## A computational survey of Young's modulus, density and bulk modulus in crystals that contain oxygen

I calculated the Young's modulus, density and bulk modulus of 10 crystals that contain oxygen with PET-OMat-S in UPET and list the results in the table below.

```
crystal,structure,Young's modulus (GPa),density (g/cm³),bulk modulus (GPa)
SiGeO4,Cmmm,352,5.140,230.23
SrCaTi2O6,Fm-3m,261,4.416,170.21
HfVRu2O8,P-4m2,116,6.157,167.60
SrPd2O6,P-31m,87,5.117,86.90
Ba2MnMoO6,Fm-3m,154,6.083,116.92
Li2IrOsO6,R-3,214,8.129,163.74
SiO2,Pbcn,505,4.215,292.13
VWO5,Pmma,272,6.369,215.83
Ba2NbInO6,P4/mmm,189,6.393,129.85
Y3TiO6,P-62m,83,3.949,105.82
```

The density does not follow the Young's modulus in any clear way here. The density ranges from 3.949 g/cm³ for Y3TiO6 to 8.129 g/cm³ for Li2IrOsO6.